## Computed band gaps across a set of crystals of space group Amm2 that contain oxygen

Listed here are 10 crystals of space group Amm2 that contain oxygen together with their band gaps, which were obtained from LDA calculations in Quantum ESPRESSO 7.5. Before these calculations, the structures had been relaxed with r2SCAN. The column of mean atomic masses is derived from the formulas rather than computed.

\begin{tabular}{lrr}
\hline
crystal & mean atomic mass (u) & band gap (eV) \\
\hline
TiGeO3 & 33.70 & 1.9 \\
BaCaTi2O6 & 36.91 & 2.0 \\
TiSnO3 & 42.91 & 1.3 \\
BaTiO3 & 46.64 & 2.2 \\
La3AlO6 & 53.97 & 2.9 \\
Hf3TiO8 & 59.28 & 2.7 \\
PbTiO3 & 60.61 & 1.9 \\
BaCaHf2O6 & 63.04 & 3.7 \\
ZrSnPb2O6 & 72.03 & 2.3 \\
SnPbO3 & 74.78 & 1.1 \\
\hline
\end{tabular}

Across the table, the band gap ranges from 1.1 eV for SnPbO3 to 3.7 eV for BaCaHf2O6. Comparing the band gap with the mean atomic mass across the table reveals no systematic trend. The 3 crystals that contain tin have a mean band gap of 1.6 eV, compared with 2.5 eV for the rest.